Calculated Fermi velocity, maximum zone-centre phonon frequency without LO shift and volume per atom for crystals with the antifluorite structure that contain platinum

Take 6 crystals with the antifluorite structure that contain platinum. Their Fermi velocity, maximum zone-centre phonon frequency without LO shift and volume per atom were worked out with r2SCAN in VASP 6.6.1, and that is what the table shows.

```
crystal  mean Fermi velocity (×10⁵ m/s)  max. phonon at Γ, no LO shift (cm⁻¹)  volume per atom (Å³)
In2Pt                             11.85                                 137.1                 21.95
Ga2Pt                             11.31                                 166.0                 17.43
Cd2Pt                             11.14                                 136.4                 21.80
Al2Pt                             10.39                                 298.4                 17.12
Pt2Si                              5.29                                 329.8                 15.44
Pt2P                               4.28                                 232.4                 15.61
```

On the whole, the larger the volume per atom, the lower the maximum zone-centre phonon frequency without LO shift, as a rule rather than without fail. The tendency does not hold for every pair. In2Pt has the larger volume per atom (21.95 Å³ against 21.80 Å³ for Cd2Pt), yet its maximum zone-centre phonon frequency without LO shift of 137.1 cm⁻¹ is higher than that of Cd2Pt, at 136.4 cm⁻¹. The series Al2Pt 17.12 Å³, Ga2Pt 17.43 Å³, In2Pt 21.95 Å³ swaps a single element for the next one down its group, and the volume per atom goes up each time.